Table of maximum atomic spin moment and maximum gap near the Fermi level for sulfur-doped crystals

The table below lists the maximum atomic spin moment and maximum gap near the Fermi level of 7 sulfur-doped crystals. All values were calculated with PBEsol in the unnamed plane-wave code.

```
crystal,crystal structure,defect,max. spin moment of an atom (μB),max. gap near the Fermi level (eV)
K2PtCl4,P4/mmm,"S-doped, cell of 28 atoms",0.30,1.2
TiSi2Ge3N8,Pm,"S-doped, cell of 42 atoms",0.26,1.8
BN,–,"S-doped, sheet, cell of 32 atoms",0.04,3.0
LiH3C3N3ClO3,R3m,"S-doped, cell of 56 atoms",0.49,3.1
K3I2Cl,P-3m1,"S-doped, cell of 24 atoms",0.74,3.4
LuYCl6,–,"S-doped, sheet, cell of 32 atoms",0.61,3.4
CaF2,fluorite,"S-doped, cell of 48 atoms",0.58,4.8
```

The maximum atomic spin moment and the maximum gap near the Fermi level move mostly in the same direction: a larger maximum atomic spin moment usually goes with a larger maximum gap near the Fermi level. The maximum atomic spin moment of S-doped K2PtCl4 is larger than that of S-doped BN, 0.30 μB compared with 0.04 μB, and still its maximum gap near the Fermi level is smaller: 1.2 eV for S-doped K2PtCl4, 3.0 eV for S-doped BN. The largest maximum gap near the Fermi level in this set belongs to S-doped CaF2 (4.8 eV) and the smallest to S-doped K2PtCl4 (1.2 eV).